For 10 crystals that contain vanadium I ran PBEsol calculations in the unnamed plane-wave code. The table shows the resulting density and volume per atom. I didn't compute the mean atomic mass. It is simply worked out from the formula.

\begin{tabular}{lrrr}
\hline
crystal & mean atomic mass (u) & density (g/cm³) & volume per atom (Å³) \\
\hline
ZrVF6 (Fm-3m) & 32 & 3.13 & 16.99 \\
V2O5 (P2\_1/m) & 26 & 3.54 & 12.17 \\
VI3 (P6\_3/mmc) & 108 & 4.41 & 40.63 \\
Sc7VN8 (Fm-3m) & 30 & 4.64 & 10.68 \\
VSi2 (Cmcm) & 36 & 4.66 & 12.73 \\
VSi2 (P6\_222) & 36 & 4.76 & 12.45 \\
VH2 (fluorite) & 18 & 4.85 & 6.04 \\
V2AlC (P6\_3/mmc) & 35 & 5.01 & 11.68 \\
VPt3 (Cu3Au type) & 159 & 18.21 & 14.50 \\
VIr3 (P6\_3/mmc) & 157 & 19.14 & 13.61 \\
\hline
\end{tabular}

I see a tendency for a larger volume per atom to come with a higher mean atomic mass, with a few entries that don't follow it. It doesn't hold for every pair. For ZrVF6 I get a volume per atom of 16.99 Å³ and a mean atomic mass of 32 u, for VSi2 (Cmcm) a volume per atom of 12.73 Å³ and a mean atomic mass of 36 u, so ZrVF6 has the larger volume per atom but its mean atomic mass is lower. VI3 and VPt3 break the trend as well. VI3 has the larger volume per atom of the two (40.63 Å³ vs. 14.50 Å³), but its mean atomic mass of 108 u is lower than the 159 u I get for VPt3. Of all the entries, VI3 comes out with the largest volume per atom (40.63 Å³), while the smallest volume per atom belongs to VH2 (6.04 Å³).